Listed below are 12 point defects in crystals that contain tungsten with their change in volume per atom and distance to the site's neighbours, all calculated with PET-OMAD-S in UPET.

| crystal | crystal structure | defect | change in volume (%) | mean distance to neighbours (Å) |
|---|---|---|---|---|
| RuWO5 | Amm2 | 10% N | -0.200 | 1.8504 |
| WO3 | P4/nmm | Ta-doped, cell of 32 atoms | 0.950 | 1.9343 |
| IrWO5 | Amm2 | Ta-doped, cell of 28 atoms | 0.652 | 1.9767 |
| TiWN2 | P-6m2 | 12.5% C | 0.687 | 2.1515 |
| TaWCN | Pmm2 | 25% Nb | 0.026 | 2.2389 |
| Ti4WC5 | R-3m | 8.33% Ag | 1.392 | 2.2680 |
| WMoN2 | P-6m2 | 25% O, +1% biaxial strain in the (0001) plane | 20.017 | 2.4251 |
| WMoAsP3 | Cm | 16.7% Se | 0.230 | 2.5697 |
| W2MoSi4Ge2 | C2 | Al-doped, cell of 27 atoms | 0.413 | 2.6637 |
| TaWSi3Ge | Amm2 | Sb-doped, cell of 36 atoms | 1.774 | 2.7609 |
| Ta3Al2W3 | R32 | 25% Si | -0.955 | 2.7923 |
| W7Mo | P-4m2 | 14.3% Zr | 3.221 | 2.9587 |

Here, change in volume per atom and distance to the site's neighbours show no consistent connection. Averaged over the 3 crystals that contain nitrogen, the change in volume per atom is 6.910 %. For the rest, it is 0.831 %.